**Films that contain lanthanum, with calculated surface energy, ionisation energy and band gap**

Listed below are 7 films that contain lanthanum together with their surface energy, ionisation energy and band gap. The values come from HSE06 calculations performed in VASP 6.6.1.

| crystal | crystal structure | film | surface energy (J/m²) | ionisation energy (eV) | band gap (eV) |
|---|---|---|---|---|---|
| LaNbO4(110) | C2/c | 14.6 Å | 0.95 | 6.2 | 5.3 |
| La2MgMnO6(11-20) | R-3 | 11.0 Å | 1.19 | 7.0 | 3.2 |
| La2SeNF(110) | C2/m | 15.1 Å | 0.82 | 4.9 | 3.1 |
| La2O3(10-11) | P-3m1 | 8.9 Å | 1.13 | 3.0 | 2.1 |
| LaBiTeO2(100) | I4mm | 8.1 Å | 0.69 | 4.2 | 2.1 |
| LaZnPO(100) | P4/nmm | 12.0 Å | 0.93 | 4.2 | 2.0 |
| LaAs2(001) | P2_1/c | 20.3 Å | 1.00 | 3.8 | 0.6 |

Comparing the band gap with the surface energy across the table reveals no consistent pattern. Of all entries, La2MgMnO6(11-20) shows the highest surface energy (1.19 J/m²). At the other end stands LaBiTeO2(100), with 0.69 J/m².